For 14 crystals of space group P-43m, the minimum optical phonon frequency, elastic constant C44 and bulk modulus below were calculated with PBEsol in VASP.

\begin{tabular}{lrrr}
\hline
crystal & min. optical phonon at Γ (cm⁻¹) & C44 (GPa) & bulk modulus (GPa) \\
\hline
Si3P4 & 142 & 70.1 & 74.3 \\
Y3GaN4 & 142 & 47.3 & 125.5 \\
Ta3SiC4 & 120 & 83.2 & 220.1 \\
GaIn3N4 & 118 & 91.5 & 145.6 \\
Li3NbS4 & 86 & 3.3 & 11.5 \\
Al4SbAs3 & 78 & 46.4 & 66.5 \\
Ga4SbP3 & 76 & 56.6 & 73.5 \\
TaCu3Te4 & 64 & 23.5 & 36.5 \\
Na3LiCl4 & 59 & 5.7 & 19.5 \\
Ga4Sb3As & 55 & 41.2 & 55.1 \\
Na3CaYSe4 & 41 & 9.1 & 35.8 \\
AlIn3Sb4 & 37 & 29.1 & 44.4 \\
Mg3Ag2Te4 & 22 & 13.7 & 41.1 \\
Na3LiI4 & 19 & 2.6 & 12.3 \\
\hline
\end{tabular}

- As a tendency, the elastic constant C44 is higher where the bulk modulus is higher.
- The tendency does not hold for Y3GaN4 against Si3P4. With a bulk modulus of 125.5 GPa against 74.3 GPa, Y3GaN4 still has an elastic constant C44 of 47.3 GPa, which is lower than the 70.1 GPa of Si3P4.
- At 91.5 GPa, the elastic constant C44 of GaIn3N4 is the highest. At 2.6 GPa, that of Na3LiI4 is the lowest.
- Averaged over the 3 crystals that contain lithium, the elastic constant C44 is 3.9 GPa, against 46.5 GPa for the others.